Data for crystals that contain hafnium: density and volume per atom

For 8 crystals that contain hafnium, the density and volume per atom were calculated with BLYP+D3(BJ), using VASP. The values are given in the table below. Unlike the other columns, the mean atomic mass was not calculated but derived from the formula.

```
crystal,structure,mean atomic mass (u),density (g/cm³),volume per atom (Å³)
Hf3Au,Cu3Au type,183,15.4,19.70
HfN,NiAs type,96,13.9,11.51
HfN,zinc blende,96,10.9,14.60
HfO2,fluorite,70,10.8,10.83
HfO2,P2_12_12,70,10.7,10.91
HfH3,Cu3Au type,45,10.6,7.10
ScHf,WC type,112,8.6,21.54
HfSi2,Cmcm,78,8.1,15.94
```

The volume per atom ranges from 7.10 Å³ for HfH3 to 21.54 Å³ for ScHf. For most entries, a higher mean atomic mass is accompanied by a larger volume per atom. This does not hold for HfN (NiAs type) and HfSi2. The mean atomic mass of HfN (NiAs type) is higher (96 u against 78 u), but its volume per atom is smaller (11.51 Å³ against 15.94 Å³).